### A table of maximum atomic spin moment, distance to the site's neighbours and change in volume per atom for point defects in crystals that contain nitrogen

Here we look at 9 point defects in crystals that contain nitrogen. For each of them the table gives the maximum atomic spin moment, distance to the site's neighbours and change in volume per atom, calculated with PBEsol in Quantum ESPRESSO 7.5.

```
crystal    crystal structure                                                                defect  max. spin moment of an atom (μB)  mean distance to neighbours (Å)  change in volume (%)
TaNbN2                 P-6m2                                            Bi-doped, cell of 48 atoms                              0.01                            2.410                  1.69
TiTa3W2N6               P3m1                                                               5.56% P                              0.03                            2.360                  2.48
ZnGeN2                   R3m  Si-doped, −0.8% biaxial strain in the (0001) plane, cell of 28 atoms                              0.16                            2.239                  2.78
CrN                rock salt                                            Mo-doped, cell of 32 atoms                              1.87                            2.099                  1.11
Ti3CrN4               P4/mmm                                             C-doped, cell of 32 atoms                              1.91                            2.094                  0.43
ScAl2GaN4               P3m1                                            Mg-doped, cell of 32 atoms                              0.21                            2.065                  1.33
Fe3N                  P6_322                                                                 25% C                              1.86                            1.886                  0.03
AlBN2                  P-4m2                                             C-doped, cell of 32 atoms                              0.29                            1.796                  0.86
LiCSN                 P6_3mc                                                                 25% O                              0.15                            1.217                 -1.38
```

There is a tendency in the table for the change in volume per atom to be larger where the distance to the site's neighbours is larger. Bi-doped TaNbN2 and Si-doped ZnGeN2 are one example that goes against this tendency. Bi-doped TaNbN2 has the larger distance to the site's neighbours (2.410 Å against 2.239 Å), but its change in volume per atom is smaller: 1.69 % against 2.78 %.